For 6 crystals that contain oxygen, the following table gives the volume per atom, formation energy and bulk modulus. All values were calculated with HSE06+D3(BJ), using the unnamed plane-wave code.

| crystal | volume per atom (Å³) | formation energy (eV/atom) | bulk modulus (GPa) |
|---|---|---|---|
| TeCO (R3m) | 26.5 | −0.02 | 7.2 |
| AlGa2InO6 (Cm) | 10.8 | −2.11 | 83.2 |
| SeCO (R3m) | 23.3 | −0.28 | 6.5 |
| CSO (R3m) | 21.6 | −0.54 | 5.8 |
| PH13C16O2 (P-1) | 9.5 | −0.13 | 11.2 |
| PH2C8OF3 (P-1) | 12.1 | −0.37 | 10.9 |

Looking down the column for bulk modulus, we find the highest value for AlGa2InO6 (83.2 GPa) and the lowest for CSO (5.8 GPa). By and large, the volume per atom falls as the bulk modulus rises in this table, so that a higher bulk modulus usually means a smaller volume per atom. The tendency has exceptions. One is TeCO, which has a higher bulk modulus than CSO (7.2 GPa against 5.8 GPa) but a volume per atom of 26.5 Å³, larger than the 21.6 Å³ of CSO.